### Calculation record: distance to the site's neighbours and change in volume per atom of point defects in crystals that contain phosphorus

The table lists the calculated distance to the site's neighbours and change in volume per atom of 8 point defects in crystals that contain phosphorus. All values were obtained with PET-OMat-S in UPET.

| crystal | crystal structure | defect | mean distance to neighbours (Å) | change in volume (%) |
|---|---|---|---|---|
| B7P3N4 | R3m | 8.33% C | 1.663 | 0.49 |
| B2PN | P-4m2 | Si-doped, cell of 32 atoms | 2.019 | 4.00 |
| AlB2P3 | P3m1 | Ge-doped, cell of 24 atoms | 2.315 | 5.71 |
| RuP4 | P-1 | Tc-doped, cell of 30 atoms | 2.377 | 0.29 |
| TaNbP2 | Imm2 | 11.1% Hf, −2% biaxial strain in the (001) plane | 2.561 | 0.49 |
| Ga2In4As4PN | C222 | 12.5% S | 2.583 | −0.29 |
| TiMoP | Pmn2_1 | 25% W | 2.680 | −0.03 |
| CeZnCuP2 | P3m1 | 16.7% Hf | 3.045 | −2.25 |

Ordering the crystals by distance to the site's neighbours shows that the change in volume per atom is generally smaller where the distance to the site's neighbours is larger. Ge-doped AlB2P3 and B7P3N4 with 8.33% C depart from this tendency. The distance to the site's neighbours of Ge-doped AlB2P3 is larger (2.315 Å against 1.663 Å), but its change in volume per atom is larger (5.71 % against 0.49 %).